This table records the electron affinity and band gap obtained for 7 films that contain aluminium. All values were calculated with HSE06 in the unnamed plane-wave code. These calculations started from structures that had already been relaxed with r2SCAN.

```
crystal            crystal structure    film  electron affinity (eV)  band gap (eV)
AlGa2InSb4(11-20)                R3m  11.0 Å                    3.88          1.080
AlP(10-10)                  wurtzite  13.4 Å                    3.68          2.478
AlInP2(11-20)                    R3m   4.0 Å                    3.42          2.804
BaAlGeF(101)                  P4/nmm   7.7 Å                    1.97          0.354
AlN(110)                 zinc blende  13.9 Å                    2.38          3.957
GaAlN2(11-20)                    R3m   4.7 Å                    3.42          2.554
Al3GaP2N2(11-20)                P3m1   3.5 Å                    2.82          3.584
```

No clear relation between electron affinity and band gap was seen in this table. Of all entries, the electron affinity of AlGa2InSb4(11-20) was largest (3.88 eV), and that of BaAlGeF(101) was smallest (1.97 eV).